We use CP2K with PBE to calculate the band gaps of 9 crystals that contain barium. The table shows the results. The mean atomic mass does not come from the calculations. It follows directly from the chemical formula. PBE usually gives band gaps that are smaller than the measured values.

| crystal | band gap (eV) | mean atomic mass (u) |
|---|---|---|
| Ba3WO6 (Fm-3m) | 2.671 | 69.2 |
| BaTiSi3O9 (P-6c2) | 3.081 | 29.5 |
| BaCa2SbN (P4/mmm) | 0.000 | 70.7 |
| BaTi2PbO6 (Imm2) | 2.434 | 53.6 |
| BaSrPt2Sb6 (Amm2) | 0.000 | 134.6 |
| BaHfCCl (R3m) | 0.000 | 90.8 |
| Ba2Sr2RuMoO8 (Amm2) | 0.167 | 55.4 |
| Ba2Hf2Te3Se3 (P-6m2) | 0.000 | 125.1 |
| BaTi2O5 (C2/m) | 1.878 | 39.1 |

The mean atomic mass and the band gap mostly move in opposite directions: a higher mean atomic mass usually comes with a smaller band gap. Ba3WO6 does not follow this trend. Its mean atomic mass is higher than that of BaTi2O5 (69.2 u against 39.1 u), but its band gap is larger (2.671 eV against 1.878 eV). Averaged over the 5 crystals that contain oxygen, the band gap is 2.046 eV. For the remaining crystals, the mean is 0.000 eV.